Computed maximum shift of a host atom and gap between filled and empty levels across point defects in crystals that contain selenium

Calculations with r2SCAN+D3(BJ) in VASP give the maximum shift of a host atom and gap between filled and empty levels shown here. The set holds 15 point defects in crystals that contain selenium.

| crystal | crystal structure | defect | max. shift of a host atom (Å) | gap between filled and empty levels (eV) |
|---|---|---|---|---|
| Ga4TeSe3 | P3m1 | H interstitial, cell of 33 atoms | 0.51 | 0.00 |
| Sb4Se3S3 | P2_1/m | Sb vacancy (next to 3 S and 3 Se), cell of 39 atoms | 0.56 | 0.00 |
| In2TeSe | Pmn2_1 | In vacancy (site 1 of 4), cell of 31 atoms | 1.65 | 0.00 |
| ZrHf3Se3S5 | Pm | Se vacancy (site 3 of 3), cell of 35 atoms | 0.37 | 0.00 |
| MoSe2 | P6_3/mmc | Mo vacancy, cell of 23 atoms | 0.04 | 0.00 |
| Sb4Te3Se3 | P-1 | Sb vacancy (next to 2 Se and 4 Te), cell of 29 atoms | 0.25 | 0.00 |
| Hf2SeS3 | P3m1 | H interstitial, cell of 25 atoms | 0.11 | 0.00 |
| WSeS | P-6m2 | S vacancy (site 2 of 2), cell of 47 atoms | 0.04 | 0.40 |
| W2Se3S | C2/m | Se vacancy (site 3 of 3), cell of 23 atoms | 0.09 | 0.52 |
| ZrSnSeS3 | P3m1 | S vacancy (site 2 of 3), cell of 23 atoms | 0.67 | 0.70 |
| SnSeS | P3m1 | Se-on-S antisite (site 3 of 4), cell of 36 atoms | 0.04 | 0.79 |
| HfPtSe2S2 | Pm | Pt-on-Hf antisite, cell of 24 atoms | 0.26 | 0.83 |
| WMoSe2S2 | Cm | S-on-Se antisite (site 4 of 4), cell of 24 atoms | 0.03 | 0.87 |
| Ga4Se3S | P3m1 | S-on-Se antisite (site 4 of 6), cell of 48 atoms | 0.05 | 1.44 |
| Bi2SeO5 | Aem2 | Xe interstitial, cell of 33 atoms | 0.75 | 3.07 |

Compare maximum shift of a host atom with gap between filled and empty levels. No clear pattern emerges in this table. The 3 crystals that contain tellurium have a mean gap between filled and empty levels of 0.00 eV. The others average 0.72 eV.